For 11 crystals of space group I4mm that contain oxygen, formation energy and band gap were calculated with PBE in GPAW 26.7.0 and are given in the table.

\begin{tabular}{lrr}
\hline
crystal & formation energy (eV/atom) & band gap (eV) \\
\hline
BaSr3Ta2In2O12 & -2.57 & 0.85 \\
MgTi2PbO6 & -2.51 & 2.21 \\
BaTi2PbO6 & -2.68 & 2.17 \\
LaMgAlO4 & -2.41 & 2.23 \\
BaSrTi2O6 & -3.09 & 1.85 \\
LaCeNiO4 & -2.53 & 0.00 \\
ZnSnO2 & -1.29 & 1.12 \\
Ba3SrTa2In2O12 & -2.58 & 0.82 \\
NbMoO5 & -2.18 & 0.00 \\
CaTi2PbO6 & -2.68 & 2.06 \\
SrTi2PbO6 & -2.70 & 2.02 \\
\hline
\end{tabular}

No clear relation between band gap and formation energy was found in this table. As is usual for PBE, the band gaps here are expected to be smaller than measured.